Results for crystals of space group Cmm2: mean nearest-neighbour distance, longitudinal speed of sound, bulk modulus and Debye temperature

Calculations with PET-OMAD-S in UPET give the mean nearest-neighbour distance, longitudinal speed of sound, bulk modulus and Debye temperature listed below for 19 crystals of space group Cmm2.

\begin{tabular}{lrrrr}
\hline
crystal & mean nearest-neighbour distance (Å) & longitudinal speed of sound (km/s) & bulk modulus (GPa) & elastic Debye temperature (K) \\
\hline
Mg3Sb2As2P2 & 2.6372 & 4.04 & 48 & 180 \\
Ga2In2Sb3P & 2.5558 & 3.82 & 50 & 221 \\
In2B2SbP3 & 2.1707 & 4.54 & 79 & 243 \\
Sc3Al3Ga2P8 & 2.4044 & 5.68 & 75 & 250 \\
BaAl2Ga2 & 2.7910 & 4.17 & 50 & 274 \\
Si4GeSn3 & 2.4785 & 4.76 & 62 & 290 \\
Al2In2SbP3 & 2.4671 & 5.02 & 65 & 307 \\
TaW2Mo & 2.7207 & 4.77 & 255 & 313 \\
Ti4PdPt3Si2Sn2 & 2.5662 & 5.07 & 151 & 333 \\
YNb5VSn6 & 2.8687 & 5.11 & 119 & 359 \\
TiVW2S8 & 2.3238 & 5.62 & 117 & 362 \\
YNbV5Sn6 & 2.7823 & 5.39 & 123 & 397 \\
Si3Ge2SnC2 & 2.0844 & 5.90 & 102 & 414 \\
Hf2WMoSi8 & 2.6260 & 5.97 & 163 & 464 \\
Sc2Al3In3N8 & 2.0004 & 6.88 & 156 & 489 \\
TaNbW2O8 & 1.9916 & 6.66 & 261 & 518 \\
TiVW2O8 & 1.9281 & 7.21 & 253 & 582 \\
Nb2WMoSi8 & 2.6214 & 7.21 & 182 & 601 \\
V2WMoSi8 & 2.5486 & 7.77 & 192 & 672 \\
\hline
\end{tabular}

The bulk modulus is highest for TaNbW2O8, at 261 GPa, and lowest for Mg3Sb2As2P2, at 48 GPa. The table shows a tendency for the bulk modulus to be higher in crystals whose Debye temperature is higher. An exception is found in Si3Ge2SnC2 and TaW2Mo: although the Debye temperature of Si3Ge2SnC2 is higher (414 K against 313 K), its bulk modulus is lower than that of TaW2Mo (102 GPa against 255 GPa).